Calculated band gap, minimum optical phonon frequency and density for crystals that contain oxygen

For 19 crystals that contain oxygen we calculated band gap, minimum optical phonon frequency and density with PBEsol, using the unnamed plane-wave code, and collected the results in the table.

\begin{tabular}{lrrr}
\hline
crystal & band gap (eV) & min. optical phonon at Γ (cm⁻¹) & density (g/cm³) \\
\hline
LaHfNO2 (Imma) & 2.16 & -87 & 8.84 \\
Ba3ZrHf2O9 (P-3m1) & 3.43 & 85 & 7.69 \\
Ba3Tl2O6 (I4/mmm) & 0.00 & -49 & 7.65 \\
TiWO4 (Cmmm) & 0.00 & 141 & 7.64 \\
NbO (Pm-3m) & 0.00 & 164 & 7.37 \\
Pb2SO5 (C2/m) & 3.11 & 36 & 7.02 \\
La3ZrO (Pm-3m) & 0.00 & 83 & 6.95 \\
WO3 (P4/nmm) & 0.57 & -170 & 6.93 \\
Ba4CdO5 (I4/m) & 2.10 & -153 & 6.48 \\
NiO (P4\_2/mmc) & 0.00 & 216 & 6.48 \\
TiRu3O8 (P2/m) & 0.00 & -111 & 6.41 \\
Lu2Si2O7 (P2\_1/m) & 4.89 & 82 & 6.40 \\
CaZrTiPbO6 (Pmm2) & 2.29 & 43 & 6.03 \\
ZrSiGe2O8 (Cmm2) & 2.23 & 53 & 5.51 \\
Sr2Ti2Sb2OF2 (I4/mmm) & 0.00 & 78 & 5.49 \\
BaCaTi2O6 (I-42m) & 2.03 & -114 & 5.17 \\
NbCrO4 (Pmn2\_1) & 0.00 & 45 & 5.00 \\
Mg4NiO5 (C2/m) & 1.42 & 195 & 4.24 \\
ZrTi3O8 (Pm) & 2.95 & 29 & 2.87 \\
\hline
\end{tabular}

The minimum optical phonon frequency hardly differs between La3ZrO and Lu2Si2O7, at 83 cm⁻¹ and 82 cm⁻¹, while the band gap is 0.00 eV for La3ZrO and 4.89 eV for Lu2Si2O7. We see no clear relation between the minimum optical phonon frequency and the band gap here. We record imaginary phonon frequencies as negative numbers in the table. A structure with any of these is not stable in this form.